# Data on crystals of space group P4/mmm that contain fluorine: band gaps

For 8 crystals of space group P4/mmm that contain fluorine, the band gaps were calculated with LAK using VASP 6.6.1, and the results are given below. Structures used here come from an earlier relaxation with PBEsol. Unlike the other columns, the mean atomic mass follows directly from each formula.

| crystal | mean atomic mass (u) | band gap (eV) |
|---|---|---|
| ScAl2F9 | 22.49 | 6.8 |
| Al2GaF9 | 24.56 | 6.8 |
| RbLiMgF4 | 27.53 | 6.2 |
| Al2InF9 | 28.31 | 5.5 |
| RbNaMgF4 | 29.82 | 5.6 |
| K2ClF | 33.16 | 5.7 |
| RbMgCuF4 | 35.62 | 0.4 |
| KAgF3 | 40.79 | 0.0 |

Crystals with a larger band gap mostly have a lower mean atomic mass. K2ClF departs from this pattern relative to Al2InF9. Its band gap is larger, 5.7 eV against 5.5 eV, while its mean atomic mass is higher, 33.16 u against 28.31 u.